We calculated the lattice parameter b and density of 15 crystals of space group Pm that contain sulfur with GFN1-xTB, using tblite, and collected the results in this table.

```
crystal     b (Å)  density (g/cm³)
Nb2Mo2SeS5   3.31             5.88
ReW3Se6S2    3.23             9.68
W3MoSe3S5    3.24             8.13
Nb2Mo2Se5S   3.39             7.12
TiMoS4       3.29             4.32
NbMo3Se2S6   3.26             5.73
WSeS         3.24             9.14
W3MoSe4S4    3.25             8.39
W4Se3S5      3.23             8.87
W3MoSe6S2    3.27             8.87
NbW3SeS7     3.21             7.70
TaMo3Se3S5   3.28             6.63
W2SeS3       3.22             8.64
ZrMoS5       4.67             3.27
W2Mo2Se5S3   3.28             7.86
```

Among these, ZrMoS5 has the largest lattice parameter b (4.67 Å) and NbW3SeS7 has the smallest lattice parameter b (3.21 Å). Crystals with a higher density tend to have a smaller lattice parameter b. Compare W3MoSe6S2 with NbW3SeS7. Although the density of W3MoSe6S2 is higher (8.87 g/cm³ against 7.70 g/cm³), its lattice parameter b is larger, at 3.27 Å against 3.21 Å. Nb2Mo2Se5S breaks the pattern too when set against NbMo3Se2S6. Its density is higher (7.12 g/cm³ compared with 5.73 g/cm³), but the lattice parameter b of Nb2Mo2Se5S (3.39 Å) is larger than that of NbMo3Se2S6 (3.26 Å).